Calculated Debye temperature, elastic constant C13 and minimum optical phonon frequency for crystals of space group P3m1 that contain carbon

The table below gives Debye temperature, elastic constant C13 and minimum optical phonon frequency for 16 crystals of space group P3m1 that contain carbon, all calculated with PET-OMAD-S using UPET 0.3.1.

```
crystal      elastic Debye temperature (K)  C13 (GPa)  min. optical phonon at Γ (cm⁻¹)
Ge9Sn4C3                             301.3       45.1                            26.60
Si5Ge4Sn3C4                          394.4       64.2                            34.16
ZrTa2MoC2                            362.0      127.7                            43.38
NbGaC2                               401.1      102.9                            46.87
GeSn2C                               269.6       51.8                            57.52
In2CS                                293.6       30.1                            66.87
TaNbC2                               534.7      217.9                            67.71
AlWAsC                               238.0       99.0                            82.88
WSi3C4                               643.8      122.4                            84.87
Ta3VC2N2                             556.3      167.5                            85.99
HfV2SiC4                             499.0      112.5                            85.99
Hf2NbCN2                             542.0      174.6                           103.88
Ga2CS                                448.0       30.3                           104.33
ZrHf2C2N                             549.3      142.0                           112.84
NbMo2CN2                             668.4      198.5                           142.31
Al2CS                                634.3       36.4                           152.25
```

Debye temperature ranges from 238.0 K for AlWAsC up to 668.4 K for NbMo2CN2. Crystals with a higher Debye temperature mostly have a higher minimum optical phonon frequency as well, though not in every case. One exception is Si5Ge4Sn3C4: its Debye temperature is higher than that of AlWAsC (394.4 K against 238.0 K), yet its minimum optical phonon frequency is lower (34.16 cm⁻¹ against 82.88 cm⁻¹).

I can't tell from these calculations whether all of the crystals can be made. Some of them have so far only been described on paper.